The following table gathers 7 crystals of space group P4/mbm that contain boron, together with their density, lattice parameter c and mean nearest-neighbour distance as calculated at the PET-OMat-S level in UPET 0.3.1. The mean atomic mass in the table is not a result of the calculations, since it follows directly from the chemical formula.

| crystal | density (g/cm³) | c (Å) | mean nearest-neighbour distance (Å) | mean atomic mass (u) |
|---|---|---|---|---|
| Ta3B2 | 14.7 | 3.30 | 2.25 | 112.89 |
| Mg2NiIr5B2 | 14.1 | 2.92 | 2.30 | 109.00 |
| Nb3B2 | 7.7 | 3.31 | 2.24 | 60.07 |
| MnFeB | 7.6 | 4.15 | 2.13 | 40.53 |
| Nb2CrB2 | 7.4 | 3.26 | 2.19 | 51.89 |
| V3B2 | 5.9 | 3.01 | 2.09 | 34.89 |
| YB4 | 4.3 | 4.02 | 1.90 | 26.43 |

There is a general tendency in the table for the density to increase as the mean atomic mass increases. Not every pair follows the trend. Compare Nb2CrB2 and MnFeB: the mean atomic mass is 51.89 u for Nb2CrB2 and 40.53 u for MnFeB, while the density is 7.4 g/cm³ and 7.6 g/cm³, so here the density is lower for the crystal whose mean atomic mass is higher. Throughout this exercise we use the relation that density equals mean atomic mass over volume per atom. Expressing the mass in u and the volume in Å³, we multiply by 1.6605 to reach g/cm³. Of all the crystals here, Ta3B2 has the highest density (14.7 g/cm³), while YB4 has the lowest (4.3 g/cm³). In V3B2 5.9 g/cm³, Nb3B2 7.7 g/cm³, Ta3B2 14.7 g/cm³, where only one element changes down a group of the periodic table, each step brings a higher density.